Table of minimum direct gap, minimum optical phonon frequency, mean nearest-neighbour distance and density: crystals that contain tin

We calculated minimum direct gap, minimum optical phonon frequency, mean nearest-neighbour distance and density for 7 crystals that contain tin with rVV10, running the unnamed code. The values follow.

| crystal | minimum direct gap (eV) | min. optical phonon at Γ (cm⁻¹) | mean nearest-neighbour distance (Å) | density (g/cm³) |
|---|---|---|---|---|
| SnS2 (P6_3mc) | 1.203 | 28.46 | 2.623 | 4.3 |
| GeSnTe2 (Pmn2_1) | 0.380 | 15.14 | 2.912 | 5.8 |
| SnPbCl4 (P4/nmm) | 2.236 | −54.24 | 2.808 | 4.8 |
| GeSnS2 (P4mm) | 0.695 | −89.17 | 2.649 | 4.3 |
| GeSnPb2F8 (P4mm) | 3.425 | −150.18 | 2.265 | 6.7 |
| TaSn2BiO6 (Pmm2) | 1.648 | −165.08 | 2.081 | 7.1 |
| NbSn2BiO6 (Pmm2) | 1.679 | −167.30 | 2.078 | 6.2 |

As a rule, though not in every case, the crystals with a higher minimum optical phonon frequency also have a larger mean nearest-neighbour distance. The tendency fails for SnS2 and SnPbCl4: minimum optical phonon frequency 28.46 cm⁻¹ against −54.24 cm⁻¹, mean nearest-neighbour distance 2.623 Å against 2.808 Å. The crystal with the higher minimum optical phonon frequency, SnS2, has the smaller mean nearest-neighbour distance. At the ends of the minimum optical phonon frequency range stand NbSn2BiO6, with −167.30 cm⁻¹, and SnS2, with 28.46 cm⁻¹. A negative frequency in the table stands for an imaginary mode, which means the structure is unstable as given.